The table lists outward shift of the neighbours and defect formation energy for 12 point defects in crystals that contain titanium, calculated with PBEsol in VASP 6.6.1.

| crystal | crystal structure | defect | mean outward shift of neighbours (Å) | defect formation energy (eV) |
|---|---|---|---|---|
| Zr2TiPtSi4 | Pm | Zr vacancy (15-fold site), cell of 31 atoms | −0.05 | 3.05 |
| BaTiO3 | R3m | Ti-on-Ba antisite, cell of 35 atoms | −0.04 | 3.13 |
| Ti5NbRu6 | I4/mmm | Ti-on-Ru antisite (next to 2 Nb and 6 Ti), cell of 24 atoms | 0.01 | 1.02 |
| ZrTi3N4 | Pm-3m | Zr-on-Ti antisite, cell of 32 atoms | 0.06 | 0.06 |
| ZrTiN2 | R-3m | Zr-on-Ti antisite, cell of 28 atoms | 0.06 | 0.13 |
| HfTi3O8 | C222 | O vacancy (site 1 of 3), cell of 35 atoms | 0.06 | 5.66 |
| TiTaWN3 | P3m1 | Ti vacancy, cell of 23 atoms | 0.07 | 3.28 |
| Hf2TiCN2 | P-3m1 | N vacancy, cell of 23 atoms | 0.07 | 3.21 |
| SrTiO3 | I4/mcm | O vacancy (4-fold site), cell of 39 atoms | 0.09 | 5.35 |
| Ba3ZrTi2O9 | Cmm2 | O vacancy (next to 1 Ti and 1 Zr), cell of 29 atoms | 0.12 | 5.99 |
| Ti2AlN | P6_3/mmc | Al-on-N antisite, cell of 32 atoms | 0.23 | 8.97 |
| Ba2TiSnO6 | Amm2 | O vacancy (next to 1 Ti), cell of 29 atoms | 0.32 | 5.49 |

No crystal here exceeds the defect formation energy of the Al-on-N antisite in Ti2AlN, which is 8.97 eV, and none falls below that of the Zr-on-Ti antisite in ZrTi3N4, which is 0.06 eV. The defect formation energy and the outward shift of the neighbours tend to rise together: a higher defect formation energy usually comes with a larger outward shift of the neighbours.

Compare the Zr vacancy in Zr2TiPtSi4 with the Zr-on-Ti antisite in ZrTi3N4. With 3.05 eV, the Zr vacancy in Zr2TiPtSi4 has a higher defect formation energy than the Zr-on-Ti antisite in ZrTi3N4 (0.06 eV), and still its outward shift of the neighbours of −0.05 Å is smaller than that of the Zr-on-Ti antisite in ZrTi3N4, which is 0.06 Å. Averaged over the 5 crystals that contain oxygen, the defect formation energy is 5.12 eV, against 2.82 eV for the rest. We treat the defects as neutral, with energies for atoms exchanged with the pure elements.